# Crystals of space group Cm and their band gap and mean nearest-neighbour distance

The table below lists the band gap and mean nearest-neighbour distance of 15 crystals of space group Cm, all calculated with r2SCAN in VASP 6.6.1.

\begin{tabular}{lrr}
\hline
crystal & band gap (eV) & mean nearest-neighbour distance (Å) \\
\hline
Mg2InCuSe4 & 0.240 & 2.5014 \\
Si5GeSnC3 & 0.000 & 1.9898 \\
TaNbW2As8 & 0.000 & 2.5790 \\
Mg3ZnSe4 & 2.717 & 2.5129 \\
AlCuAg2 & 0.000 & 2.6120 \\
Ag4TeSe3S2 & 0.000 & 2.6514 \\
MgCd2HgTe4 & 1.003 & 2.8207 \\
AlBSbN & 0.000 & 1.8661 \\
Nb3V2N5 & 0.000 & 2.1393 \\
AlGaIn8Sb10 & 0.182 & 2.7678 \\
Ga4InSb5 & 0.224 & 2.6713 \\
WMoAs2P2 & 0.000 & 2.3541 \\
Ga2SbP & 0.353 & 2.4469 \\
AlB2N3 & 3.340 & 1.5360 \\
AlB3As2N2 & 0.367 & 1.7756 \\
\hline
\end{tabular}

The largest mean nearest-neighbour distance in the table belongs to MgCd2HgTe4, at 2.8207 Å, and the smallest to AlB2N3, at 1.5360 Å. Knowing the mean nearest-neighbour distance of a crystal in this table tells us little about its band gap. By mean nearest-neighbour distance alone, Mg2InCuSe4 (2.5014 Å) and Mg3ZnSe4 (2.5129 Å) are hard to tell apart. Their band gaps, 0.240 eV and 2.717 eV, are clearly different.